### Calculated mean nearest-neighbour distance and formation energy: crystals of space group Pm

Calculated mean nearest-neighbour distance and formation energy of 19 crystals of space group Pm are given below. Method: PBEsol. Program: the unnamed code. Mean atomic mass is fixed by the formula and is not a calculated quantity.

| crystal | mean nearest-neighbour distance (Å) | mean atomic mass (u) | formation energy (eV/atom) |
|---|---|---|---|
| Cd4Te2SeS | 2.624 | 102.0 | -0.46 |
| Zr3Hf4IrSi8 | 2.553 | 87.8 | -0.83 |
| ZrHf3Ti4Si8 | 2.516 | 65.2 | -0.88 |
| Ga2Pd3PtGe2 | 2.492 | 99.9 | -0.59 |
| Al3Ga4InSbAs7 | 2.469 | 70.1 | -0.29 |
| Pt8Si3Ge | 2.379 | 143.1 | -0.59 |
| Ni6Ir2Si3Ge | 2.326 | 74.5 | -0.53 |
| Ni3PdSi2Ge2 | 2.322 | 60.5 | -0.48 |
| Cd3Ni3S4 | 2.275 | 64.2 | -0.35 |
| AlBSbAs | 2.250 | 58.6 | 0.20 |
| LaLu2YO6 | 2.222 | 67.4 | -3.51 |
| GaIn3SbN3 | 2.061 | 72.2 | 0.08 |
| FeCo3B4 | 1.957 | 34.5 | -0.45 |
| CdCu3O4 | 1.936 | 45.9 | -0.55 |
| Ta3Al3N8 | 1.902 | 52.6 | -1.04 |
| Si5SnC6 | 1.897 | 27.6 | -0.03 |
| In3BN4 | 1.857 | 51.4 | 0.01 |
| Sn2CN4 | 1.763 | 43.6 | 0.64 |
| HfSi4CN8 | 1.669 | 29.6 | -0.72 |

Crystals with a higher mean atomic mass mostly have a larger mean nearest-neighbour distance as well. Ni6Ir2Si3Ge and ZrHf3Ti4Si8 depart from this. The mean atomic mass of Ni6Ir2Si3Ge is higher (74.5 u against 65.2 u), but its mean nearest-neighbour distance is smaller (2.326 Å against 2.516 Å). Mean nearest-neighbour distance ranges from 1.669 Å for HfSi4CN8 to 2.624 Å for Cd4Te2SeS.